Below are 14 point defects in crystals that contain carbon with their distance to the site's neighbours and density of states near the Fermi level, each calculated with r2SCAN using the unnamed code.

<table>
<tr><th>crystal</th><th>crystal structure</th><th>defect</th><th>mean distance to neighbours (Å)</th><th>DOS within 0.4 eV of the Fermi level (states/eV per atom)</th></tr>
<tr><td>Sc2C</td><td>CdI2 type</td><td>P-doped, cell of 27 atoms</td><td>2.4987</td><td>0.8</td></tr>
<tr><td>ZrHfC</td><td>Pmn2_1</td><td>Ta-doped, cell of 24 atoms</td><td>2.1986</td><td>0.5</td></tr>
<tr><td>Nb4CN</td><td>P2_1/m</td><td>6.25% Hf</td><td>2.2512</td><td>0.4</td></tr>
<tr><td>LaBC</td><td>I4mm</td><td>Ca-doped, cell of 24 atoms</td><td>2.9219</td><td>0.4</td></tr>
<tr><td>Ti7CN6</td><td>R-3m</td><td>14.3% Zr</td><td>2.2485</td><td>0.4</td></tr>
<tr><td>HfNbAlC</td><td>P-3m1</td><td>B-doped, cell of 32 atoms</td><td>2.2725</td><td>0.4</td></tr>
<tr><td>Ta4SiC3</td><td>P6_3/mmc</td><td>25% As</td><td>2.6473</td><td>0.3</td></tr>
<tr><td>HfNbCN</td><td>R3m</td><td>25% Zr</td><td>2.2870</td><td>0.3</td></tr>
<tr><td>MoSiC2</td><td>P3m1</td><td>11.1% Nb</td><td>2.1081</td><td>0.3</td></tr>
<tr><td>HfTa4C5</td><td>R-3m</td><td>20% N</td><td>2.2841</td><td>0.3</td></tr>
<tr><td>Hf3Nb2C5</td><td>R-3m</td><td>B-doped, cell of 30 atoms</td><td>2.3115</td><td>0.3</td></tr>
<tr><td>Hf4TiC5</td><td>R-3m</td><td>5% B</td><td>2.3131</td><td>0.2</td></tr>
<tr><td>TiC</td><td>rock salt</td><td>Ta-doped, cell of 32 atoms</td><td>2.1800</td><td>0.1</td></tr>
<tr><td>Ge3C</td><td>C2/m</td><td>3.33% Sb</td><td>2.2121</td><td>0.1</td></tr>
</table>

The density of states near the Fermi level and the distance to the site's neighbours do not show any clear connection across these crystals. The distance to the site's neighbours is largest for Ca-doped LaBC, with 2.9219 Å, and smallest for MoSiC2 with 11.1% Nb, with 2.1081 Å.